Listed below are the distance to the site's neighbours and change in volume per atom of 12 indium-doped crystals. All values were calculated at the PBEsol level, with the unnamed plane-wave code used throughout.

```
crystal,crystal structure,defect,mean distance to neighbours (Å),change in volume (%)
Zn2GeSnAs4,I-4,"In-doped, cell of 40 atoms",2.604,-0.28
Mo3Sn,Pm-3n,"In-doped, cell of 32 atoms",2.829,-0.04
Cu3Au,Cu3Au type,"In-doped, cell of 32 atoms",2.656,0.76
Ge3TeSeS,P3m1,"In-doped, cell of 24 atoms",2.760,1.07
Mo3Ge,Pm-3n,"In-doped, cell of 32 atoms",2.806,1.20
AlRu,CsCl type,"In-doped, cell of 32 atoms",2.740,1.78
WSiGe,Amm2,"In-doped, cell of 24 atoms",2.758,1.86
ZnSiP2,I-42d,"In-doped, cell of 32 atoms",2.489,2.08
Co2NiSi6,P-3m1,"In-doped, cell of 36 atoms",2.457,2.16
ZnAg2SiO4,Pc,"In-doped, cell of 32 atoms",2.068,2.92
TiS2,I4_1/amd,"In-doped, cell of 24 atoms",2.595,3.66
CaGe2O5,P-1,"In-doped, cell of 32 atoms",2.123,4.99
```

A tendency is observed for the distance to the site's neighbours to be smaller where the change in volume per atom is larger. In-doped Mo3Ge goes against this: its change in volume per atom is larger than that of In-doped Zn2GeSnAs4 (1.20 % against -0.28 %), yet its distance to the site's neighbours is larger (2.806 Å against 2.604 Å).